Calculated electron affinity, band gap and ionisation energy of films that contain germanium

The values in this table are calculated electron affinity, band gap and ionisation energy for 8 films that contain germanium, obtained with PBE as implemented in VASP. Geometries were taken from a prior relaxation with PBEsol.

```
crystal            crystal structure              film  electron affinity (eV)  band gap (eV)  ionisation energy (eV)
SiGeSn2(11-20)                   R3m   8.6 Å, H-capped                   3.571            0.9                    4.52
Al2SiGeO7(010)                    Cm             3.9 Å                   4.514            1.2                    5.69
Ge2SnC3(010)                    Imm2  20.0 Å, H-capped                   2.698            1.5                    4.23
Ge2SnO6(001)                    C2/c             5.3 Å                   5.567            1.3                    6.86
SiGe2Pb(11-20)                   R3m             4.2 Å                   4.340            0.3                    4.65
SiGeO4(010)                     Cmmm            12.3 Å                   5.372            2.4                    7.76
Si3Ge(100)                      Fmm2   7.8 Å, H-capped                   3.524            1.3                    4.81
Ge2SnTe2Se(11-20)               P3m1             8.4 Å                   4.023            0.5                    4.55
```

Across the table, the electron affinity tends to be larger in crystals whose ionisation energy is higher. Compare Si3Ge(100) and Ge2SnTe2Se(11-20): the ionisation energy is 4.81 eV for Si3Ge(100) and 4.55 eV for Ge2SnTe2Se(11-20), while the electron affinity is 3.524 eV and 4.023 eV. So the crystal with the higher ionisation energy here has the smaller electron affinity. The 3 crystals that contain oxygen have a mean electron affinity of 5.151 eV, the others one of 3.631 eV. Ge2SnO6(001) has the largest electron affinity, 5.567 eV, while Ge2SnC3(010) has the smallest, 2.698 eV.